The table below lists the Young's modulus, bulk modulus, minimum optical phonon frequency and density of 11 crystals of four elements, all calculated with PET-OMat-S in UPET 0.3.1.

```
crystal             Young's modulus (GPa)  bulk modulus (GPa)  min. optical phonon at Γ (cm⁻¹)  density (g/cm³)
HfW3Si3Ge (Pm)                      235.6               196.5                            93.82            12.00
CuAg4PdSn2 (Pm)                      56.4                87.4                            55.74             9.66
LaInRh2Bi (I4mm)                     48.7                79.4                            46.48             9.41
NiCuAg4Sn2 (P-4m2)                   49.1                85.8                            52.39             9.41
CoNiSiGe (Pmc2_1)                   182.2               161.0                           127.79             7.14
Zr2CrCN2 (P-3m1)                    381.6               242.3                           149.61             6.74
LaCeCo2Si2 (P4mm)                   125.4                77.1                           103.92             6.47
V2AuRuO7 (C2)                       105.3                91.3                            76.79             5.78
RbKLu2S4 (C2/m)                      70.9                44.7                            70.11             4.85
AlGa5As5P (Pm)                       99.4                63.5                            53.80             4.65
LaYB8C4 (I4/mmm)                    212.6               218.3                          -123.13             4.64
```

In this table, density and bulk modulus show no clear connection. Although the density of AlGa5As5P (4.65 g/cm³) is close to that of LaYB8C4 (4.64 g/cm³), the two differ clearly in bulk modulus: 63.5 GPa for AlGa5As5P, 218.3 GPa for LaYB8C4. In the table of phonon frequencies, a negative value marks an imaginary frequency. When one shows up, the crystal is not stable in this particular structure. Keep in mind that some of these crystals exist only on paper, and calculations like these cannot show whether all of them can be made.